The table below holds 6 crystals of the CdI2 type. Its columns give the minimum direct gap and lattice parameter c. The values come from calculations with LDA in VASP.

\begin{tabular}{lrr}
\hline
crystal & minimum direct gap (eV) & c (Å) \\
\hline
HfS2 & 1.57 & 5.677 \\
ZrS2 & 1.29 & 5.654 \\
BeCl2 & 6.18 & 5.596 \\
SnS2 & 1.60 & 5.697 \\
SnO2 & 1.88 & 4.427 \\
SnSe2 & 0.68 & 5.896 \\
\hline
\end{tabular}

Crystals with a larger minimum direct gap mostly have a smaller lattice parameter c. This is a tendency, not a strict rule. One exception is SnS2 against ZrS2. SnS2 has the larger minimum direct gap (1.60 eV against 1.29 eV). Yet its lattice parameter c is larger: 5.697 Å against 5.654 Å. Down one group, in the series SnO2 1.88 eV, SnS2 1.60 eV, SnSe2 0.68 eV, the minimum direct gap decreases steadily.